Crystals of two elements: entropy at 298 K, volume per atom and elastic constant C44

Entropy at 298 K, volume per atom and elastic constant C44, calculated with PET-OMAD-S in UPET 0.3.1, for 10 crystals of two elements. Values are below.

\begin{tabular}{lrrrr}
\hline
crystal & structure & entropy at 298 K (J/(K·mol of atoms)) & volume per atom (Å³) & C44 (GPa) \\
\hline
MgTe & wurtzite & 39.15 & 33.3 & 10 \\
Al4Cu & I4/mmm & 28.87 & 14.9 & 31 \\
ZrS2 & Fd-3m & 28.95 & 22.6 & 35 \\
BaGe2 & CdI2 type & 41.32 & 26.9 & 42 \\
NiSb & NiAs type & 34.97 & 16.9 & 64 \\
YAl & CsCl type & 32.55 & 22.6 & 65 \\
ZrAl3 & Cu3Au type & 26.00 & 16.9 & 70 \\
Al5W & P6\_322 & 23.90 & 15.1 & 107 \\
IrRu & WC type & 30.31 & 13.7 & 162 \\
ScN & rock salt & 14.85 & 11.1 & 164 \\
\hline
\end{tabular}

Crystals with a larger volume per atom mostly have a higher entropy at 298 K too. Not without exceptions. One case that does not fit: ZrAl3 against IrRu. The volume per atom of ZrAl3 is larger (16.9 Å³ against 13.7 Å³). Its entropy at 298 K is lower (26.00 J/(K·mol of atoms) against 30.31 J/(K·mol of atoms)). A further exception is ZrS2 versus NiSb. ZrS2 has volume per atom 22.6 Å³ and entropy at 298 K 28.95 J/(K·mol of atoms). NiSb has volume per atom 16.9 Å³ and entropy at 298 K 34.97 J/(K·mol of atoms). The larger volume per atom goes with the lower entropy at 298 K here too. Largest value of volume per atom is for MgTe (33.3 Å³). Smallest is for ScN (11.1 Å³).